Calculated maximum gap near the Fermi level and change in volume per atom of point defects in crystals that contain sulfur

For 13 point defects in crystals that contain sulfur, the table gives the maximum gap near the Fermi level and change in volume per atom, as calculated with PBE in CP2K.

```
crystal,crystal structure,defect,max. gap near the Fermi level (eV),change in volume (%)
SnPb4S5,Immm,12.5% Li,0.29,-4.0
SnS2,Fd-3m,"Al-doped, cell of 24 atoms",0.93,-3.0
ZnCdSeS,Pmm2,"N-doped, cell of 32 atoms",0.73,-2.9
Pb3Se2S,Immm,"Li-doped, cell of 30 atoms",0.49,-2.6
HfSnSe2S2,C2,"Al-doped, cell of 30 atoms",0.66,-1.1
CdZnS2,P-4m2,"Au-doped, cell of 32 atoms",0.90,-0.9
SrS,rock salt,"Na-doped, cell of 32 atoms",3.05,-0.5
Pb2SeS,R-3m,"14.3% P, +1.5% biaxial strain in the (0001) plane",0.35,-0.2
Cd3SeS2,P3m1,16.7% As,0.34,-0.1
ZnHgSiS4,I-4,"Ge-doped, cell of 56 atoms",1.71,0.4
NaLuS2,R-3m,"Cd-doped, cell of 28 atoms",1.80,0.9
KYSO,Pmm2,12.5% Cl,1.65,4.3
CuAgS,Pnma,25% Cd,0.22,9.5
```

Range of the change in volume per atom: from -4.0 % for SnPb4S5 with 12.5% Li to 9.5 % for CuAgS with 25% Cd. The maximum gap near the Fermi level does not follow the change in volume per atom in any clear way. Of the crystals, 3 contain tin. Their mean change in volume per atom is -2.7 %, against 0.8 % for the others.